Minimum direct gaps for a set of crystals that contain gallium

Calculations with r2SCAN+D3(BJ) in GPAW 26.7.0 gave the minimum direct gaps of the 10 crystals that contain gallium in this table. The structures had been relaxed beforehand with a different method, PBE. Only the mean atomic mass is taken from the formula. The calculations do not supply it.

```
crystal	structure	minimum direct gap (eV)	mean atomic mass (u)
GaIn2As2P	I-4m2	0.29	80.0
AlGaInAs3	P3m1	0.45	72.7
AlGaSbAs	Pmm2	0.59	73.3
AlGa3In4N8	Pm	0.74	50.5
ZnGa4CdO8	C2/m	1.28	41.8
Ga6AsP5	P3m1	1.33	54.0
Ga3AsP2	Imm2	1.58	57.7
GaAl3As4	P-4m2	1.78	56.3
GaN	NiAs type	1.83	41.9
Ga2O3	C2/m	2.65	37.5
```

The minimum direct gap ranges from 0.29 eV for GaIn2As2P to 2.65 eV for Ga2O3. As a tendency, the minimum direct gap is smaller where the mean atomic mass is higher. Ga3AsP2 and AlGa3In4N8 go against it. Although the mean atomic mass of Ga3AsP2 (57.7 u) is higher than that of AlGa3In4N8 (50.5 u), its minimum direct gap (1.58 eV) is larger than the 0.74 eV of AlGa3In4N8. For the 3 crystals that contain indium, the mean minimum direct gap is 0.49 eV. For the rest it is 1.58 eV.